# Calculated change in volume per atom and distance to the site's neighbours for point defects in crystals that contain cadmium

This table gathers the change in volume per atom and distance to the site's neighbours of 17 point defects in crystals that contain cadmium, all computed at the MACE-MPA-0 level with MACE.

| crystal | crystal structure | defect | change in volume (%) | mean distance to neighbours (Å) |
|---|---|---|---|---|
| Zn3CdO4 | R3m | 6.25% N | -0.43 | 2.01 |
| TiCdAg2O4 | P-3m1 | Ga-doped, cell of 32 atoms | 0.03 | 2.08 |
| CdSnO3 | R32 | 8.33% N | 0.59 | 2.16 |
| HfAl2CdO6 | P-3m1 | Ag-doped, cell of 40 atoms | -0.33 | 2.31 |
| Zn2Cd3Se2S3 | Cm | P-doped, cell of 30 atoms | 0.33 | 2.37 |
| ZnCd3Se2S2 | Pm | Ga-doped, cell of 32 atoms | -1.30 | 2.42 |
| Cr2CdSe4 | spinel | Fe-doped, cell of 28 atoms | -2.36 | 2.48 |
| CdSe | zinc blende | Au-doped, cell of 32 atoms | -0.52 | 2.65 |
| Zn4Cd2Te3S3 | Cm | Hg-doped, cell of 36 atoms | 0.11 | 2.70 |
| AlGaCdS4 | P2 | Bi-doped, cell of 28 atoms | 2.44 | 2.75 |
| Cd2HgTe3 | P3m1 | Se-doped, cell of 24 atoms | -1.63 | 2.75 |
| Cd4TeS3 | R-3m | In-doped, cell of 32 atoms | 0.43 | 2.75 |
| CdTe | zinc blende | 12.5% Nb | 0.82 | 2.79 |
| CdPb3S4 | Pmmm | 16.7% Sb | -1.06 | 2.83 |
| Zn5Cd | P-6m2 | In-doped, cell of 24 atoms | 3.52 | 2.90 |
| CdHg5Te6 | P1 | 16.7% Bi | -0.81 | 3.00 |
| Mg3Cd3Te5Se | P3m1 | 16.7% In | 1.80 | 3.09 |

In this table, the distance to the site's neighbours and the change in volume per atom show no clear relation to each other. Among these crystals, In-doped Zn5Cd has the largest change in volume per atom, at 3.52 %, and Fe-doped Cr2CdSe4 the smallest, at -2.36 %.